# Calculated band gaps of crystals that contain hydrogen

Calculations with PBEsol, carried out in Quantum ESPRESSO, provide the band gaps of the 6 crystals that contain hydrogen listed below. Structural relaxation was carried out in advance with rev-vdW-DF2, not with the method used for the values reported here. Unlike the other columns, the mean atomic mass derives from the chemical formula alone.

\begin{tabular}{lrrr}
\hline
crystal & structure & band gap (eV) & mean atomic mass (u) \\
\hline
CdCuH2F2 & Cmmm & 0.0 & 36 \\
SiH5CBrN2Cl2 & Pmm2 & 1.2 & 19 \\
CdH2O2 & P-3m1 & 1.5 & 29 \\
WPH & P-6m2 & 0.0 & 72 \\
BeCdH2F2 & Cmmm & 3.1 & 27 \\
CdHgH2F2 & Cmmm & 0.0 & 59 \\
\hline
\end{tabular}

As a rule, though not without exceptions, the crystals with the larger band gap are those with the lower mean atomic mass. The tendency is not followed by CdH2O2 and SiH5CBrN2Cl2. Here CdH2O2 has the larger band gap, 1.5 eV compared with 1.2 eV, while its mean atomic mass of 29 u is higher than the value of 19 u for SiH5CBrN2Cl2. Calculated with PBEsol, band gaps usually come out smaller than in measurement.